## Calculated heat capacity at 300 K and Poisson's ratio of crystals of space group P3m1

The following table gives calculated heat capacity at 300 K and Poisson's ratio for 11 crystals of space group P3m1. The calculations used PBEsol as implemented in VASP 6.6.1.

```
crystal    isobaric heat capacity at 300 K (J/(K·mol of atoms))  Poisson's ratio
CdHgS2                                                       23            0.376
YGaN2                                                        20            0.368
YAlN2                                                        19            0.368
In2PN                                                        22            0.340
In3P2N                                                       22            0.323
AlIn3P4                                                      22            0.293
Al4SbAs3                                                     22            0.277
Ga3P2N                                                       21            0.275
Al2GaAs2P                                                    22            0.263
Ga2BAs3                                                      22            0.237
SrGaSiH                                                      19            0.180
```

The Poisson's ratio is highest for CdHgS2, with 0.376, and lowest for SrGaSiH, with 0.180. In these crystals, the Poisson's ratio and the heat capacity at 300 K do not appear to be related in any clear way.